### Calculated substitution energy, distance to the site's neighbours and maximum gap near the Fermi level for zinc-doped crystals that contain oxygen

This table covers 14 zinc-doped crystals that contain oxygen. It gives their substitution energy, distance to the site's neighbours and maximum gap near the Fermi level, calculated with PBE. The program was the unnamed code.

| crystal | crystal structure | defect | substitution energy (eV) | mean distance to neighbours (Å) | max. gap near the Fermi level (eV) |
|---|---|---|---|---|---|
| NaMnO2 | P2/c | Zn-doped, cell of 32 atoms | 1.546 | 2.0222 | 0.22 |
| AlGaCu2O4 | P-3m1 | Zn-doped, cell of 32 atoms | 0.534 | 1.9715 | 0.71 |
| Ba2NaCu2AgO4 | P-1 | Zn-doped, cell of 30 atoms | 0.524 | 1.8200 | 1.32 |
| GaInO3 | C2/m | Zn-doped, cell of 30 atoms | 2.891 | 1.9647 | 1.35 |
| AlGaIn2O6 | P-6m2 | Zn-doped, cell of 30 atoms | 2.291 | 2.1451 | 1.68 |
| Al2GaInO6 | Cm | Zn-doped, cell of 30 atoms | 5.476 | 2.1867 | 2.38 |
| Sr3LiSbO6 | R-3c | Zn-doped, cell of 44 atoms | 3.446 | 2.2844 | 2.84 |
| AlGa3O6 | R3 | Zn-doped, cell of 40 atoms | 2.886 | 2.1016 | 2.90 |
| GaBO3 | R-3c | Zn-doped, cell of 40 atoms | 6.108 | 1.7962 | 3.02 |
| MgGeO3 | R-3 | Zn-doped, cell of 40 atoms | 2.852 | 2.1675 | 3.35 |
| Al3GaO6 | Cm | Zn-doped, cell of 40 atoms | 3.022 | 2.0900 | 3.70 |
| ScAlMgO4 | R3m | Zn-doped, cell of 28 atoms | 5.503 | 2.0025 | 3.87 |
| MgAl2O4 | Imma | Zn-doped, cell of 28 atoms | 5.747 | 2.0758 | 3.95 |
| ScPO4 | I-4 | Zn-doped, cell of 24 atoms | 7.521 | 1.9320 | 5.03 |

- The maximum gap near the Fermi level and the substitution energy tend to rise together. A larger maximum gap near the Fermi level usually comes with a higher substitution energy.
- Compare Zn-doped MgGeO3 and Zn-doped Al2GaInO6. The maximum gap near the Fermi level of Zn-doped MgGeO3 is larger: 3.35 eV against 2.38 eV. But its substitution energy is lower: 2.852 eV against 5.476 eV.
- Likewise, the maximum gap near the Fermi level of Zn-doped Ba2NaCu2AgO4, 1.32 eV, is larger than that of Zn-doped NaMnO2, 0.22 eV. The substitution energy of Zn-doped Ba2NaCu2AgO4 is lower, however: 0.524 eV compared with 1.546 eV.

Each defect is neutral. Its energy assumes atoms are exchanged with the pure elements.